# Computed density of states near the Fermi level and work function for films that contain platinum

Below are 11 films that contain platinum. The columns give their density of states near the Fermi level and work function. These values come from PBE calculations in CP2K. The structures used here come from a relaxation with LDA.

```
crystal,crystal structure,film,DOS within 0.2 eV of the Fermi level (states/eV per atom),work function (eV)
PdPt(100),P4/nmm,4.1 Å,2.46,4.93
MnPt3(111),Cu3Au type,4.4 Å,1.07,5.12
Au2PtIr(11-20),P-6m2,5.5 Å,0.97,5.27
CuPt(110),P4mm,7.7 Å,0.75,5.23
Pt3Se4S2(010),Cm,7.4 Å,0.52,5.03
InPt2As(100),Pmn2_1,5.5 Å,0.51,4.72
CuPtSn2(10-10),P-3m1,10.6 Å,0.47,4.39
PdPtSi2(010),Pmc2_1,17.8 Å,0.42,4.86
Pt2SiGe(010),Pmc2_1,11.9 Å,0.42,4.56
NiPtSi2(110),P4mm,9.2 Å,0.21,4.87
LuPtBi(110),half-Heusler,11.5 Å,0.18,3.72
```

The work function mostly grows with the density of states near the Fermi level. A few crystals may break this pattern. Compare PdPt(100) with CuPt(110). The density of states near the Fermi level is higher for PdPt(100), at 2.46 states/eV per atom against 0.75 states/eV per atom. The work function of PdPt(100), 4.93 eV, is nevertheless smaller than that of CuPt(110), 5.23 eV.